## Reading a table of crystals of four elements: longitudinal speed of sound and elastic constant C11

For this exercise we take 9 crystals of four elements and tabulate their longitudinal speed of sound and elastic constant C11. Every value was calculated with r2SCAN, using GPAW 26.7.0.

```
crystal     structure  longitudinal speed of sound (km/s)  C11 (GPa)
Li3NbTe3Se        R3m                                2.10         14
ZnCd2Te2Se       P3m1                                3.53         74
ZnCdHgS3         P3m1                                4.00         90
Al4Bi2SbAs      P-42m                                4.31         83
CdAg2SiS4       I-42m                                4.38         79
AlInSbAs         P3m1                                4.44        100
Ga2CdSiAs4      I-42m                                4.95        111
AlGa2SbAs2       P3m1                                5.00        129
SrLi2GeS4       I-42m                                5.14         88
```

Crystals with a higher longitudinal speed of sound tend, on the whole, to have a higher elastic constant C11 as well. Compare CdAg2SiS4 with ZnCdHgS3: CdAg2SiS4 has the higher longitudinal speed of sound, 4.38 km/s as against 4.00 km/s, and yet its elastic constant C11 (79 GPa) is lower than that of ZnCdHgS3 (90 GPa). Of the crystals listed, 4 contain arsenic. Their mean elastic constant C11 is 106 GPa, against 69 GPa for the others. At one end of the range of elastic constants C11 stands AlGa2SbAs2, with 129 GPa. At the other end is Li3NbTe3Se, with 14 GPa.